### The density and density of states near the Fermi level of crystals of space group P6/mmm

For this comparison I took 9 crystals of space group P6/mmm and calculated their density and density of states near the Fermi level with PBEsol, using VASP. The mean atomic mass in the table follows from the formula alone, not from any calculation.

```json
[
  {"crystal": "Li5Y", "density (g/cm³)": 1.601, "mean atomic mass (u)": 20.60, "DOS within 0.2 eV of the Fermi level (states/eV per atom)": 0.846},
  {"crystal": "YMg3Si2", "density (g/cm³)": 2.983, "mean atomic mass (u)": 36.33, "DOS within 0.2 eV of the Fermi level (states/eV per atom)": 0.454},
  {"crystal": "TiP2", "density (g/cm³)": 4.321, "mean atomic mass (u)": 36.60, "DOS within 0.2 eV of the Fermi level (states/eV per atom)": 0.771},
  {"crystal": "GaSb", "density (g/cm³)": 6.759, "mean atomic mass (u)": 95.74, "DOS within 0.2 eV of the Fermi level (states/eV per atom)": 0.461},
  {"crystal": "LaZn2", "density (g/cm³)": 6.954, "mean atomic mass (u)": 89.89, "DOS within 0.2 eV of the Fermi level (states/eV per atom)": 0.818},
  {"crystal": "LaMn2Ni3", "density (g/cm³)": 8.020, "mean atomic mass (u)": 70.81, "DOS within 0.2 eV of the Fermi level (states/eV per atom)": 0.811},
  {"crystal": "Cd", "density (g/cm³)": 8.656, "mean atomic mass (u)": 112.41, "DOS within 0.2 eV of the Fermi level (states/eV per atom)": 0.389},
  {"crystal": "ErCo3B2", "density (g/cm³)": 9.730, "mean atomic mass (u)": 60.95, "DOS within 0.2 eV of the Fermi level (states/eV per atom)": 1.530},
  {"crystal": "LuCo3Ag2", "density (g/cm³)": 10.330, "mean atomic mass (u)": 94.58, "DOS within 0.2 eV of the Fermi level (states/eV per atom)": 0.869}
]
```

Of all the crystals in the table, LuCo3Ag2 has the highest density, 10.330 g/cm³. The lowest density, 1.601 g/cm³, belongs to Li5Y. The mean atomic mass and the density largely move in step: the higher the one, the higher the other, as a rule. The tendency does not hold for GaSb compared with ErCo3B2. Although the mean atomic mass of GaSb is higher (95.74 u against 60.95 u), its density, 6.759 g/cm³, is lower than the 9.730 g/cm³ of ErCo3B2. Why is GaSb less dense than ErCo3B2 when its atoms weigh more? They are spread out more, at 23.522 Å³ per atom compared with 10.401 Å³. Density is simply the mean atomic mass divided by the volume per atom, and here the volume wins.